# Calculated band gaps of crystals of four elements

For 10 crystals of four elements, the table gives the band gaps as calculated with revPBE in Quantum ESPRESSO. The crystal structures had been relaxed with PBE+D3(BJ) beforehand. The column of mean atomic mass is derived from the formula and is not a result of the calculations.

```
crystal,band gap (eV),mean atomic mass (u)
ReWTe3S (P3m1),0.000,130.8
BiSbTeSe2 (R3m),0.333,123.3
ReMoTe3S (P3m1),0.000,116.2
ZrHfTe2Se2 (P2/m),0.000,113.8
LaYGeI2 (R3m),0.253,110.8
InSbTeSe2 (R3m),0.154,104.4
ScSbTeSe2 (R3m),0.305,90.5
GaInSeS (R3m),0.670,73.9
YVBr2N2 (R3m),0.922,54.6
Ti2BrN2Cl (R3m),0.693,39.9
```

The mean atomic mass tends to fall as the band gap rises. Compare BiSbTeSe2 with InSbTeSe2: the band gap is 0.333 eV and 0.154 eV, so BiSbTeSe2 has the larger band gap. The mean atomic mass of BiSbTeSe2 (123.3 u) is nevertheless higher than that of InSbTeSe2 (104.4 u). Averaged over the 6 crystals that contain tellurium, the band gap is 0.132 eV. Averaged over the others, it is 0.635 eV.

Calculated with revPBE, band gaps usually come out smaller than measured.